Calculations with MACE-MPA-0 in MACE 0.3.16 gave the shear modulus, volume per atom and Debye temperature for 17 crystals of three elements, which are tabulated below.

| crystal | structure | shear modulus (GPa) | volume per atom (Å³) | elastic Debye temperature (K) |
|---|---|---|---|---|
| FeCoB2 | Imma | 155.19 | 7.8 | 770.09 |
| AlGaO3 | R3c | 116.38 | 9.3 | 748.25 |
| HfV2O6 | P-3m1 | 77.54 | 9.9 | 518.32 |
| ScCo3C | Pm-3m | 76.19 | 10.9 | 491.09 |
| TaSbO5 | Cc | 79.87 | 12.2 | 469.73 |
| TiNbN2 | P3m1 | 56.02 | 12.4 | 457.62 |
| YNbN2 | P3m1 | 126.15 | 12.4 | 607.47 |
| Co4NiPt2 | C2/m | 93.99 | 12.6 | 386.48 |
| TaCo2Ru | P4/mmm | 111.07 | 13.1 | 417.98 |
| AlCo2Ag | P4/mmm | 55.16 | 13.2 | 371.87 |
| InCu7O4 | P2/m | 9.81 | 14.2 | 177.65 |
| CdPdO2 | Pmna | 30.44 | 14.5 | 284.10 |
| InCo4Bi | P-6m2 | 31.70 | 14.5 | 237.53 |
| Th2ZnN3 | Immm | 73.51 | 14.9 | 354.82 |
| LaNi4Pd | Cmmm | 53.60 | 15.4 | 333.08 |
| Lu4S3O3 | Pm | 30.13 | 18.4 | 250.11 |
| Li2LuMg | Heusler | 15.20 | 22.2 | 231.04 |

Crystals with a higher Debye temperature mostly showed a higher shear modulus as well. The tendency did not hold for HfV2O6 compared with TaCo2Ru: with a higher Debye temperature (518.32 K against 417.98 K), HfV2O6 had a lower shear modulus, 77.54 GPa against 111.07 GPa. The shear modulus ranged from 9.81 GPa for InCu7O4 to 155.19 GPa for FeCoB2.